**Films with (100) faces: work function and mean nearest-neighbour distance**

For 16 films with (100) faces, the table gives work function and mean nearest-neighbour distance as calculated with PBEsol in GPAW.

\begin{tabular}{lrrrr}
\hline
crystal & crystal structure & film & work function (eV) & mean nearest-neighbour distance (Å) \\
\hline
CrP(100) & – & 8 Å, P at the surface & 4.970 & 2.29 \\
PtIrSi2(100) & Pmn2\_1 & 7.1 Å & 4.950 & 2.35 \\
KGa2In2(100) & I4/mmm & 6.9 Å & 3.622 & 2.86 \\
CoAg2Sn(100) & P4/nmm & 8.2 Å & 4.524 & 2.64 \\
TiMoSi2Ge2(100) & C2 & 4.2 Å & 4.631 & 2.56 \\
CeNi2B2C(100) & I4/mmm & 5.4 Å & 3.924 & 1.83 \\
VAl3(100) & I4/mmm & 3.7 Å & 4.437 & 2.64 \\
InTlPd6(100) & – & 8 Å, Tl at the surface & 4.700 & 2.73 \\
RuAsP(100) & Pmn2\_1 & 7.3 Å & 4.589 & 2.31 \\
CaCO(100) & – & 9 Å, C at the surface & 2.662 & 1.65 \\
Al2CoCu(100) & Pmn2\_1 & 8.3 Å & 4.651 & 2.42 \\
RuO2(100) & rutile & 11.2 Å & 5.691 & 1.91 \\
PtGe(100) & Pnma & 11.5 Å & 4.862 & 2.48 \\
CuAgPdSn(100) & Pmn2\_1 & 6.8 Å & 4.685 & 2.72 \\
NaGa3Si(100) & – & 8 Å, Si at the surface & 3.417 & 2.64 \\
MnAl2FeGe2(100) & – & 8 Å, Fe at the surface & 4.602 & 2.45 \\
\hline
\end{tabular}

Comparing the mean nearest-neighbour distance with the work function row by row gives no clear pattern. Of the crystals in the table, KGa2In2(100) has the largest mean nearest-neighbour distance, 2.86 Å, and CaCO(100) the smallest mean nearest-neighbour distance, 1.65 Å.